For 19 films with (100) faces, the surface energy and mean nearest-neighbour distance given below were calculated with PET-MAD-S 1.6+D3(BJ) in UPET.

| crystal | crystal structure | film | surface energy (J/m²) | mean nearest-neighbour distance (Å) |
|---|---|---|---|---|
| Ga2InAs3(100) | Imm2 | 8.1 Å | 0.739 | 2.4649 |
| Ru2SiGe(100) | P2_1 | 4.8 Å | 2.265 | 2.4307 |
| Zn5TeSeS3(100) | Imm2 | 6.0 Å | 0.623 | 2.3263 |
| Zn2CdS3(100) | I-4m2 | 5.9 Å | 0.691 | 2.3213 |
| YSc2InN4(100) | I-4m2 | 9.3 Å | 1.412 | 2.2221 |
| Sc5GaN6(100) | C2/m | 6.8 Å | 1.671 | 2.1689 |
| Sr4MgZnN4(100) | Cmmm | 10.8 Å | 0.683 | 2.1544 |
| LaLuO3(100) | Pnma | 5.9 Å | 1.436 | 2.1513 |
| YSc4N5(100) | I4/m | 10.8 Å | 2.112 | 2.1471 |
| SrHfO3(100) | Pnma | 5.8 Å | 1.518 | 2.0754 |
| HfO2(100) | P4_2/nmc | 9.0 Å | 1.978 | 2.0498 |
| ZrO2(100) | Pca2_1 | 8.0 Å | 1.666 | 2.0215 |
| ZrTiO4(100) | I-4m2 | 3.9 Å | 0.928 | 1.8973 |
| AlGaO3(100) | C2/m | 5.2 Å | 1.095 | 1.8338 |
| LaVO4(100) | I4_1/amd | 7.5 Å | 0.657 | 1.8154 |
| GeO2(100) | rutile | 4.4 Å | 1.300 | 1.8104 |
| LuYV2O8(100) | I-4m2 | 7.1 Å | 0.772 | 1.7829 |
| Al2O3(100) | C2/m | 5.8 Å | 0.928 | 1.7815 |
| Si2CN4(100) | Aea2 | 8.3 Å | 1.514 | 1.4695 |

No crystal in the table exceeds Ga2InAs3(100) in mean nearest-neighbour distance, at 2.4649 Å, and none falls below Si2CN4(100), at 1.4695 Å. The mean nearest-neighbour distance and the surface energy show no clear relation in this table. Sr4MgZnN4(100) and YSc4N5(100) are almost alike in mean nearest-neighbour distance, at 2.1544 Å and 2.1471 Å, while their values of surface energy, 0.683 J/m² and 2.112 J/m², are well apart.